### Crystals that contain indium and their calculated band gap and volume per atom

Each of the 10 crystals that contain indium in the table was calculated with r2SCAN in VASP, and the rows give the resulting band gap and volume per atom.

| crystal | structure | band gap (eV) | volume per atom (Å³) |
|---|---|---|---|
| NbInTe4 | Imma | 0.0 | 32.26 |
| Nb2InC | P6_3/mmc | 0.0 | 15.83 |
| GaIn2As2P5 | R3m | 0.0 | 23.21 |
| Ga2InSb3 | P3m1 | 0.0 | 31.02 |
| InBAsP | Pmm2 | 0.0 | 19.03 |
| Al2InBAs4 | P3m1 | 0.0 | 21.98 |
| In3AsP2 | Pmm2 | 0.7 | 26.62 |
| In2Sn2O7 | Fd-3m | 1.1 | 12.25 |
| YInN2 | I4_1/amd | 1.6 | 13.73 |
| ZnAl2In2CdO8 | Imm2 | 2.3 | 11.65 |

In most pairs of crystals, the one with the larger band gap has the smaller volume per atom. In3AsP2 and Nb2InC go against this tendency: In3AsP2 has the larger band gap (0.7 eV against 0.0 eV), yet its volume per atom is larger, 26.62 Å³ against 15.83 Å³. The volume per atom spans from 11.65 Å³ for ZnAl2In2CdO8 to 32.26 Å³ for NbInTe4.